Basal-plane product of resistivity and mean free path, density and c-axis Drude plasma energy across crystals that contain ruthenium

Using VASP 6.6.1 with PBE, we calculated the basal-plane product of resistivity and mean free path, density and c-axis Drude plasma energy of 12 crystals that contain ruthenium. The table summarises these values.

| crystal | structure | basal-plane product of resistivity and mean free path (×10⁻¹⁶ Ω m²) | density (g/cm³) | c-axis Drude plasma energy (eV) |
|---|---|---|---|---|
| Al3Ni2Ru | P-3m1 | 11.0 | 6.556 | 5.02 |
| Al3NiRu | I4mm | 12.7 | 5.972 | 2.54 |
| NiRu2Mo | P-6m2 | 5.6 | 10.791 | 5.09 |
| PdRu | P-3m1 | 5.0 | 11.890 | 4.32 |
| NiIrRu2 | P-6m2 | 5.5 | 14.049 | 5.96 |
| Al3Ru2 | I4/mmm | 13.8 | 6.807 | 2.86 |
| NiRhRu2 | P3m1 | 5.4 | 11.390 | 5.76 |
| Ru2SiGe | P4/mmm | 14.1 | 9.424 | 5.22 |
| TaNi2Ru | P4/mmm | 13.1 | 12.545 | 4.78 |
| TiTaAlRu | P4mm | 7.3 | 9.189 | 2.64 |
| Sc3CuRu2 | P-3m1 | 18.1 | 6.626 | 3.44 |
| PtRu4 | I4/mmm | 4.4 | 14.035 | 5.26 |

NiIrRu2 has the highest density of the table, 14.049 g/cm³. At the other end is Al3NiRu, with 5.972 g/cm³. Crystals with a higher density mostly have a higher c-axis Drude plasma energy as well, although this is a tendency rather than a strict rule. Compare PdRu with Ru2SiGe. Although the density of PdRu (11.890 g/cm³) is higher than that of Ru2SiGe (9.424 g/cm³), the c-axis Drude plasma energy of PdRu (4.32 eV) is lower than that of Ru2SiGe (5.22 eV).